### Computed values of density, minimum optical phonon frequency and longitudinal speed of sound for crystals that contain germanium

The table below lists the density, minimum optical phonon frequency and longitudinal speed of sound of 13 crystals that contain germanium, calculated with PET-OMat-S in UPET.

```
crystal,structure,density (g/cm³),min. optical phonon at Γ (cm⁻¹),longitudinal speed of sound (km/s)
GePb6C,Cm,8.939,24.4,2.155
Ti4Nb4Si5Ge3,Pm,5.974,27.3,5.831
NiMoSiGe,Pmm2,7.829,31.4,5.486
PdPt3Ge4,Pm,12.137,44.1,4.042
CoMoSiGe,Pmm2,7.969,48.6,5.507
ZrPdGe2,Pmc2_1,7.872,50.2,4.563
LaGe2BiO6,R-3m,5.186,62.9,4.380
NiRuGe2,Pmc2_1,8.832,97.9,5.385
Ti3NbSi4Ge4,C2,5.791,98.0,6.697
CoMoGe2,P2_1,8.684,98.9,5.346
SiGe,Pmma,3.810,101.9,6.099
Si3GeC2,P3m1,3.803,124.7,7.332
V2Si3Ge,C2,5.381,160.1,7.780
```

The longitudinal speed of sound ranges from 2.155 km/s for GePb6C to 7.780 km/s for V2Si3Ge. In most cases, a crystal with a higher density has a lower longitudinal speed of sound. The tendency does not hold for CoMoSiGe and LaGe2BiO6. Although the density of CoMoSiGe is higher (7.969 g/cm³, compared with 5.186 g/cm³), its longitudinal speed of sound of 5.507 km/s is higher than the 4.380 km/s of LaGe2BiO6. With values of 8.939 g/cm³ and 8.832 g/cm³, GePb6C and NiRuGe2 hardly differ in density. Their longitudinal speed of sound, however, is 2.155 km/s and 5.385 km/s respectively. Of the crystals in the table, 7 contain silicon. Their mean longitudinal speed of sound is 6.390 km/s, while that of the other crystals is 4.312 km/s.

Whether each of these crystals can be made is not settled by such calculations, and several exist only on paper.